The calculations used r2SCAN as implemented in the unnamed plane-wave code. They were carried out for 6 crystals that contain silicon. The table gives the resulting basal-plane Drude plasma energy, density of states at the Fermi level and basal-plane product of resistivity and mean free path. The mean atomic mass was taken from the formula. The calculations do not affect it.

```
crystal         basal-plane Drude plasma energy (eV)  DOS at the Fermi level (states/eV per atom)  mean atomic mass (u)  basal-plane product of resistivity and mean free path (×10⁻¹⁶ Ω m²)
WSiC2 (P-4m2)                                   5.94                                         0.70                    59                                                                  7.2
NbSiC2 (P-4m2)                                  4.94                                         0.67                    36                                                                  8.9
ZrTaSi2 (R-3m)                                  4.38                                         0.56                    82                                                                 13.5
Ta2Si (I4/mcm)                                  3.29                                         0.46                   130                                                                 18.2
WSiGe (I4mm)                                    2.51                                         0.08                    95                                                                 56.6
MoSi2 (I4/mmm)                                  2.13                                         0.07                    51                                                                 65.1
```

Sorted by density of states at the Fermi level, the crystals stand in the same order as sorted by basal-plane Drude plasma energy. There is no exception. WSiC2 has the highest basal-plane Drude plasma energy of the table, 5.94 eV. MoSi2 has the lowest, 2.13 eV.